**Vanadium-doped crystals that contain carbon and their calculated substitution energy, distance to the site's neighbours and density of states near the Fermi level**

Calculated values of the substitution energy, distance to the site's neighbours and density of states near the Fermi level are reported for 9 vanadium-doped crystals that contain carbon. The unnamed code was used throughout, with PBE as the method.

\begin{tabular}{lrrrrr}
\hline
crystal & crystal structure & defect & substitution energy (eV) & mean distance to neighbours (Å) & DOS within 0.4 eV of the Fermi level (states/eV per atom) \\
\hline
Hf5NbCN5 & P3m1 & V-doped, cell of 36 atoms & 1.5 & 2.265 & 0.3 \\
TaNbC2 & P-6m2 & V-doped, cell of 36 atoms & 0.4 & 2.113 & 0.4 \\
Ta2NbC3 & P-3m1 & V-doped, cell of 24 atoms & 0.5 & 2.202 & 0.4 \\
TaNb3C3 & R3m & V-doped, cell of 28 atoms & 0.4 & 2.028 & 0.4 \\
HfTa2C3 & Immm & V-doped, cell of 30 atoms & 0.8 & 2.229 & 0.3 \\
Ti3Ta3Si2C4 & P3m1 & V-doped, cell of 48 atoms & 0.6 & 2.188 & 0.4 \\
ZrHf3C4 & Pmmm & V-doped, cell of 32 atoms & 1.8 & 2.248 & 0.2 \\
Si3Ge4Sn2C & Imm2 & V-doped, cell of 30 atoms & 1.8 & 2.435 & 0.2 \\
HfTi3C2N2 & Pm & V-doped, cell of 32 atoms & 1.2 & 2.136 & 0.3 \\
\hline
\end{tabular}

The 5 crystals that contain tantalum have a mean substitution energy of 0.5 eV, compared with 1.6 eV for the others. On the whole, crystals with a higher density of states near the Fermi level are found to have a lower substitution energy.